Calculations with PBE, carried out in VASP 6.6.1, gave the distance to the site's neighbours, maximum gap near the Fermi level and substitution energy of 9 phosphorus-doped crystals shown in the table.

```
crystal	crystal structure	defect	mean distance to neighbours (Å)	max. gap near the Fermi level (eV)	substitution energy (eV)
ZnS	wurtzite	P-doped, cell of 36 atoms	2.324	1.895	2.38
CaS	R-3m	P-doped, +1.2% biaxial strain in the (111) plane, cell of 32 atoms	2.906	1.646	3.35
ZnSe	wurtzite	P-doped, +2% biaxial strain in the (0001) plane, cell of 36 atoms	2.349	1.052	1.93
TaNbO5	Pm	P-doped, cell of 28 atoms	2.561	0.707	5.74
Si2SnC3	Imm2	P-doped, cell of 30 atoms	2.190	0.670	1.55
Zn2TeSe	P3m1	P-doped, cell of 36 atoms	2.346	0.626	1.59
Cd2SeS	R3m	P-doped, cell of 28 atoms	2.522	0.562	2.12
GaInN2	P3m1	P-doped, cell of 36 atoms	2.352	0.422	1.56
SiC	R-3m	P-doped, cell of 28 atoms	1.857	0.322	0.84
```

A tendency was seen for the substitution energy to be higher in crystals with a larger distance to the site's neighbours. An exception was P-doped GaInN2, whose distance to the site's neighbours of 2.352 Å exceeded the 2.324 Å of P-doped ZnS, while its substitution energy of 1.56 eV was lower than the 2.38 eV of P-doped ZnS. Each defect was neutral, and its energy was computed for atoms exchanged with the pure elements.